## Calculated density and mean nearest-neighbour distance, crystals of space group P3m1 that contain antimony

I computed density and mean nearest-neighbour distance for 11 crystals of space group P3m1 that contain antimony with RPBE, using SIESTA. The results are in the table. The mean atomic mass is not computed. I derived it from the formula. RPBE usually gives volumes slightly larger than measured, and so densities slightly too low.

```
crystal   density (g/cm³)  mean nearest-neighbour distance (Å)  mean atomic mass (u)
B2SbP                4.70                               2.0706                    44
Al3SbAsP             3.38                               2.4887                    51
Al2SbP               3.31                               2.4906                    52
Ga3SbAsP             4.64                               2.5099                    73
Ga2SbP               4.56                               2.5119                    73
GaB2Sb3              5.52                               2.3804                    76
Al2GaSb3             4.33                               2.7245                    81
AlGa3Sb4             4.77                               2.7323                    90
In3SbAsP             4.94                               2.6980                    95
In2SbP               4.85                               2.7007                    96
GaIn2Sb3             5.10                               2.8274                   111
```

Where the mean atomic mass is higher, the mean nearest-neighbour distance is mostly larger as well. Compare GaB2Sb3 and Al2SbP. The mean atomic mass of GaB2Sb3 is higher (76 u against 52 u), but its mean nearest-neighbour distance, 2.3804 Å, is smaller than that of Al2SbP, 2.4906 Å. Of all entries, GaIn2Sb3 has the largest mean nearest-neighbour distance (2.8274 Å) and B2SbP the smallest (2.0706 Å).